Calculated density, maximum zone-centre phonon frequency without LO shift and density of states near the Fermi level for crystals that contain molybdenum

This covers 9 crystals that contain molybdenum. For each one the table gives density, maximum zone-centre phonon frequency without LO shift and density of states near the Fermi level, calculated with r2SCAN in the unnamed code.

| crystal | structure | density (g/cm³) | max. phonon at Γ, no LO shift (cm⁻¹) | DOS within 0.2 eV of the Fermi level (states/eV per atom) |
|---|---|---|---|---|
| TiMoC2 | P-6m2 | 5.86 | 698 | 0.386 |
| TiMoC | I-4m2 | 6.68 | 755 | 0.521 |
| V2Mo | cubic Laves | 7.74 | 444 | 0.558 |
| WMo | Cmme | 14.72 | 257 | 0.490 |
| TiNb2MoN4 | P3m1 | 7.73 | 600 | 0.433 |
| NiMoP2 | P6_3/mmc | 6.72 | 394 | 0.277 |
| HfMoSi | P3m1 | 9.44 | 429 | 0.508 |
| TiMoN2 | P4/mmm | 7.29 | 514 | 0.564 |
| MoSiC2 | P6_3mc | 5.29 | 780 | 0.308 |

There is a rough inverse trend. A higher maximum zone-centre phonon frequency without LO shift mostly comes with a lower density. NiMoP2 and V2Mo are a counterexample. With 444 cm⁻¹ against 394 cm⁻¹, V2Mo has the higher maximum zone-centre phonon frequency without LO shift. But its density is higher: 7.74 g/cm³, against 6.72 g/cm³ for NiMoP2.